# A table of point defects in crystals that contain calcium and their substitution energy, distance to the site's neighbours and gap between filled and empty levels

We calculated the substitution energy, distance to the site's neighbours and gap between filled and empty levels of 11 point defects in crystals that contain calcium. The method was r2SCAN+D3(BJ)-ATM, and the program was the unnamed code. The results fill the table below.

```
crystal      crystal structure                      defect  substitution energy (eV)  mean distance to neighbours (Å)  gap between filled and empty levels (eV)
CaMoO4                  I4_1/a   W-doped, cell of 48 atoms                      -0.7                            1.787                                       3.8
CaGa2O4                 spinel  Cd-doped, cell of 28 atoms                       3.6                            2.133                                       3.2
Ca2Ta2O7                 Fd-3m   S-doped, cell of 44 atoms                       4.6                            2.333                                       2.2
CaClF                 P6_3/mmc  Sc-doped, cell of 24 atoms                       2.2                            2.120                                       0.8
CaF2                  fluorite   W-doped, cell of 24 atoms                      11.0                            2.403                                       0.7
Ca2SnO4                   Pbam  Au-doped, cell of 28 atoms                       6.0                            2.150                                       0.6
CaAl2O4                 P2_1/m  Sc-doped, cell of 28 atoms                       1.7                            2.377                                       0.4
Ca3SnO                   Pm-3m  Ge-doped, cell of 40 atoms                       0.4                            3.350                                       0.1
Ca3Zn2Cu2P4              P-3m1  Sb-doped, cell of 33 atoms                       1.1                            2.504                                       0.1
CaWO4                   I4_1/a  Lu-doped, cell of 24 atoms                       0.4                            2.322                                       0.0
CaO                  rock salt   H-doped, cell of 54 atoms                       6.7                            2.486                                       0.0
```

There is a clear trend. A larger distance to the site's neighbours tends to come with a smaller gap between filled and empty levels. A few crystals may break it. The tendency does not hold for W-doped CaF2 and Lu-doped CaWO4. With 2.403 Å against 2.322 Å, W-doped CaF2 has the larger distance to the site's neighbours, but with 0.7 eV against 0.0 eV, its gap between filled and empty levels is larger. By distance to the site's neighbours, S-doped Ca2Ta2O7 and Lu-doped CaWO4 are almost twins, at 2.333 Å and 2.322 Å. By gap between filled and empty levels they are not. It is 2.2 eV for S-doped Ca2Ta2O7 and 0.0 eV for Lu-doped CaWO4.